## Calculated density and minimum optical phonon frequency for crystals that contain hydrogen

The table lists the density and minimum optical phonon frequency of 13 crystals that contain hydrogen, calculated with PBEsol in the unnamed code.

| crystal | density (g/cm³) | min. optical phonon at Γ (cm⁻¹) |
|---|---|---|
| ZnSn2H6 (I4/mmm) | 5.384 | −265.4 |
| Ba2ZnH6 (I4/mmm) | 4.891 | −221.4 |
| CsCuH2O2 (C2) | 3.592 | −124.7 |
| AgH2N (I-4) | 4.669 | −99.1 |
| AlGa3Si4Pb4H4 (P3m1) | 6.858 | −33.0 |
| MgZnH3F (Amm2) | 3.139 | 45.5 |
| Ca2AsH (P4/mmm) | 3.053 | 50.6 |
| BaH2 (Pnma) | 4.398 | 61.0 |
| Ca4AlGa3Si4H4 (P3m1) | 3.216 | 90.5 |
| MgCuH3F (Amm2) | 3.078 | 99.8 |
| LiH2N (I-4) | 1.238 | 115.9 |
| LiHS (Ama2) | 1.456 | 125.9 |
| MgH2 (Pnma) | 1.792 | 132.4 |

A higher minimum optical phonon frequency mostly goes with a lower density in this table. AlGa3Si4Pb4H4 goes against this tendency. Its minimum optical phonon frequency is higher than that of Ba2ZnH6 (−33.0 cm⁻¹ against −221.4 cm⁻¹), yet its density, 6.858 g/cm³, is higher than the 4.891 g/cm³ of Ba2ZnH6. A second exception involves BaH2 and MgZnH3F. BaH2 has the higher minimum optical phonon frequency (61.0 cm⁻¹ against 45.5 cm⁻¹), yet its density of 4.398 g/cm³ is higher than the 3.139 g/cm³ found for MgZnH3F. Looking at the minimum optical phonon frequency column, the highest value belongs to MgH2 (132.4 cm⁻¹) and the lowest to ZnSn2H6 (−265.4 cm⁻¹). In the table above, a negative phonon frequency stands for an imaginary one, and an imaginary frequency means that the structure is not stable in this form. These results say nothing about whether every crystal listed can actually be made. Some are known only on paper.